For 6 crystals that contain antimony we list here the formation energy and Fermi velocity, which were obtained from calculations with rev-vdW-DF2, carried out in VASP 6.6.1. The column of mean atomic masses is derived from the formulae and does not depend on the calculations.

```
crystal         formation energy (eV/atom)  mean atomic mass (u)  mean Fermi velocity (×10⁵ m/s)
SiSbI (P3m1)                        0.0481                    92                           5.620
CoNiSbI (P3m1)                      0.0613                    92                           2.291
Mn2SbBr (R3m)                       0.0201                    78                           2.419
SiSbCl (P3m1)                      -0.0335                    62                           4.116
GaBSbP (R3m)                        0.0121                    58                           8.962
AlGaSbN (R3m)                      -0.1592                    58                          10.438
```

Comparing the mean atomic mass with the formation energy, one finds that the two mostly rise together, a higher mean atomic mass going with a higher formation energy in most of the table. Compare SiSbCl and GaBSbP. Although the mean atomic mass of SiSbCl is higher (62 u against 58 u), its formation energy (-0.0335 eV/atom) is lower than the 0.0121 eV/atom of GaBSbP. The formation energies range from -0.1592 eV/atom for AlGaSbN up to 0.0613 eV/atom for CoNiSbI. Whether all of these crystals can be made is not something these calculations can tell, and several of them are known only on paper.